Density, formation energy and volume per atom of crystals that contain indium

Here we list 12 crystals that contain indium together with their density, formation energy and volume per atom. The values are results of PBE calculations that we run in Quantum ESPRESSO 7.5. The mean atomic mass is not a calculated result. It follows from the formula. Whether all of these crystals can be made remains open, since calculations of this kind do not show it. Some exist only on paper.

| crystal | density (g/cm³) | mean atomic mass (u) | formation energy (eV/atom) | volume per atom (Å³) |
|---|---|---|---|---|
| AlIn2As2P (Imm2) | 4.600 | 73 | -0.32 | 26.319 |
| In3SbP2 (Imm2) | 4.948 | 88 | -0.17 | 29.542 |
| GaIn4As3P2 (Imm2) | 4.981 | 82 | -0.25 | 27.191 |
| In4As3P (R3m) | 5.141 | 89 | -0.23 | 28.870 |
| In5Sb4P (R3m) | 5.263 | 109 | -0.11 | 34.455 |
| GaInBiP (P3m1) | 5.954 | 106 | 0.03 | 29.596 |
| AlIn3N4 (R3m) | 6.072 | 53 | -0.19 | 14.613 |
| YGaIn2O6 (R3) | 6.338 | 48 | -2.08 | 12.687 |
| InAlN2 (R-3m) | 6.580 | 42 | -0.31 | 10.713 |
| InBBiAs (R3m) | 6.685 | 102 | 0.31 | 25.432 |
| GaInN2 (P4/mmm) | 7.637 | 53 | 0.27 | 11.554 |
| In3Cd2Ag3 (P-6m2) | 8.527 | 112 | 0.02 | 21.735 |

The table places In5Sb4P at one end of the volume per atom range, with 34.455 Å³, and InAlN2 at the other, with 10.713 Å³. In most cases, a higher mean atomic mass goes together with a larger volume per atom. One departure is seen for In3Cd2Ag3, whose mean atomic mass of 112 u is higher than the 88 u of In3SbP2, while its volume per atom of 21.735 Å³ is smaller than the 29.542 Å³ of In3SbP2. For the 3 crystals that contain nitrogen, the mean volume per atom is 12.293 Å³. For all others it is 26.203 Å³.